Each row holds one of 12 films with (11-20) faces that contain oxygen. The columns give the surface energy and mean nearest-neighbour distance, calculated with PBEsol in the unnamed plane-wave code.

```
crystal           crystal structure    film  surface energy (J/m²)  mean nearest-neighbour distance (Å)
CoAgO2(11-20)                  R-3m   7.1 Å                   1.55                               1.9056
ScInO3(11-20)                   R3c  10.8 Å                   1.42                               2.0446
MgPbO3(11-20)                   R3c   5.4 Å                   1.16                               2.0579
ScInCu2O4(11-20)              P-3m1   6.5 Å                   0.96                               1.8680
InAgO2(11-20)                  R-3m   6.6 Å                   0.92                               2.0574
La2O3(11-20)                  P-3m1   3.9 Å                   0.92                               2.2315
Mn2ZnO6(11-20)                P-31m   9.6 Å                   0.86                               1.7880
InCuO2(11-20)                   R3m   3.4 Å                   0.64                               1.9335
ZnCd2HgO4(11-20)               P3m1   5.2 Å                   0.60                               1.9990
SrZrO2(11-20)                   R3m   7.3 Å                   0.49                               2.0857
KSrCO3F(11-20)                P-6m2   5.2 Å                   0.45                               1.8218
RbBrO3(11-20)                   R3m   6.1 Å                   0.17                               1.9081
```

The mean nearest-neighbour distance ranges from 1.7880 Å for Mn2ZnO6(11-20) to 2.2315 Å for La2O3(11-20). Knowing the mean nearest-neighbour distance of a crystal here gives no clear hint about its surface energy. The mean nearest-neighbour distance is almost equal for CoAgO2(11-20) (1.9056 Å) and RbBrO3(11-20) (1.9081 Å). The surface energy is 1.55 J/m² for CoAgO2(11-20) and 0.17 J/m² for RbBrO3(11-20).